Calculated with LDA in VASP 6.6.1, the volume per atom, maximum zone-centre phonon frequency without LO shift and minimum optical phonon frequency of 8 crystals that contain nickel are summarized in the following table. Mean atomic masses were taken from the formulas and are not results of the calculations.

| crystal | structure | volume per atom (Å³) | max. phonon at Γ, no LO shift (cm⁻¹) | mean atomic mass (u) | min. optical phonon at Γ (cm⁻¹) |
|---|---|---|---|---|---|
| NiTe | NiAs type | 17.30 | 217 | 93 | 105 |
| GaNiAs | half-Heusler | 14.78 | 205 | 68 | 177 |
| NiW3 | Fm-3m | 14.32 | 193 | 153 | 104 |
| CoNiSiSn | P4mm | 13.25 | 352 | 66 | 125 |
| NiCu2Ag | P4/mmm | 12.00 | 257 | 73 | 135 |
| NiRuSi2 | P2_1 | 11.79 | 446 | 54 | 144 |
| CoNiSiGe | P4mm | 11.59 | 383 | 55 | 162 |
| CoNi3 | Cu3Au type | 10.05 | 301 | 59 | 219 |

Of all entries, NiTe has the largest volume per atom (17.30 Å³) and CoNi3 the smallest (10.05 Å³). Across the table, volume per atom and mean atomic mass broadly rise together. For NiRuSi2 and CoNi3, the trend does not hold: the volume per atom is 11.79 Å³ for NiRuSi2 and 10.05 Å³ for CoNi3, whereas the mean atomic mass is 54 u and 59 u, respectively, so the mean atomic mass of NiRuSi2 is lower. Separating the 3 crystals that contain cobalt from the rest gives mean volumes per atom of 11.63 Å³ and 14.04 Å³, respectively.